**Calculated volume per atom and density of crystals of space group I-4m2**

The following table gives calculated values of volume per atom and density for 13 crystals of space group I-4m2. The calculations were carried out in tblite at the GFN1-xTB level. Unlike the other columns, the mean atomic mass was not calculated but derived from the formula of each crystal.

```
crystal    volume per atom (Å³)  mean atomic mass (u)  density (g/cm³)
Al2Ga3As5                  23.1                  63.8            4.591
Al2In3P5                   24.4                  55.3            3.769
Si7Sn3                     24.9                  55.3            3.679
In5As4P                    27.8                  90.5            5.406
In5AsP4                    26.9                  77.3            4.775
Al5In2P7                   22.8                  41.5            3.018
Si9Sn                      22.8                  37.1            2.703
SiGe4                      23.9                  63.7            4.436
Al2GaAsP2                  21.8                  43.4            3.309
CdPb4Se5                   35.5                 133.6            6.246
Al2InAsP2                  22.9                  50.9            3.700
Ge2Sn                      26.8                  88.0            5.452
Si4Sn                      23.7                  46.2            3.240
```

The calculated density reaches its largest value for CdPb4Se5, namely 6.246 g/cm³, and its smallest for Si9Sn, namely 2.703 g/cm³. A general tendency emerges from the data, in that a higher mean atomic mass is usually found in crystals with a higher density. Not all crystals follow the trend, as Al2GaAsP2 and Si4Sn show. The density is higher for Al2GaAsP2 (3.309 g/cm³ versus 3.240 g/cm³), but the mean atomic mass of Al2GaAsP2, 43.4 u, is lower than that of Si4Sn, 46.2 u.